# Band gap, volume per atom and effective hole mass of crystals that contain oxygen

This table holds band gap, volume per atom and effective hole mass for 7 crystals that contain oxygen. The calculations used LDA as implemented in CP2K 2026.2. Band gaps from LDA are usually smaller than measured ones.

```
crystal      structure  band gap (eV)  volume per atom (Å³)  hole mass (mₑ)
ZrSi3O8           Cmmm          2.704                  8.84             1.7
CdTiO3            Imma          1.925                 10.74             1.7
Al2SnPbO6           R3          1.203                 10.58             1.7
InPO3              R3m          1.031                 11.38             1.0
Ga2Ge2O5         P-3m1          0.627                 11.34             1.0
MgZn2CdO4         Amm2          0.618                 13.14             0.5
Cd2Ag2AsPO8       Amm2          0.469                 12.45             2.2
```

Where the volume per atom is larger, the band gap is usually smaller. CdTiO3 and Al2SnPbO6 break the trend. With 10.74 Å³, the volume per atom of CdTiO3 is larger than the 10.58 Å³ of Al2SnPbO6. The band gap of CdTiO3 is larger, though: 1.925 eV against 1.203 eV.